Crystals that contain tungsten: density and bulk modulus

The density and bulk modulus shown here for 8 crystals that contain tungsten come from AM05 calculations run in VASP. The column for mean atomic mass is derived from the formula alone.

\begin{tabular}{lrrrr}
\hline
crystal & structure & mean atomic mass (u) & density (g/cm³) & bulk modulus (GPa) \\
\hline
W2MoSi6 & C222 & 70.24 & 8.9 & 240.92 \\
WMo & Cmmm & 139.90 & 15.0 & 305.40 \\
WSe3 & ReO3 type & 105.19 & 6.0 & 82.77 \\
Nb3W & Fm-3m & 115.64 & 11.4 & 214.66 \\
WO3 & ReO3 type & 57.96 & 7.0 & 245.56 \\
WS3 & ReO3 type & 70.00 & 4.7 & 102.90 \\
NbW3 & Fm-3m & 161.11 & 16.7 & 291.00 \\
WMo & CsCl type & 139.90 & 15.0 & 305.13 \\
\hline
\end{tabular}

- With 305.40 GPa, WMo (Cmmm) has the highest bulk modulus listed, while WSe3 has the lowest at 82.77 GPa.
- As a rule, a higher bulk modulus goes with a higher density in this table, though not in every case.
- One exception is WO3: its bulk modulus is higher than that of Nb3W (245.56 GPa against 214.66 GPa), yet its density is lower (7.0 g/cm³ against 11.4 g/cm³).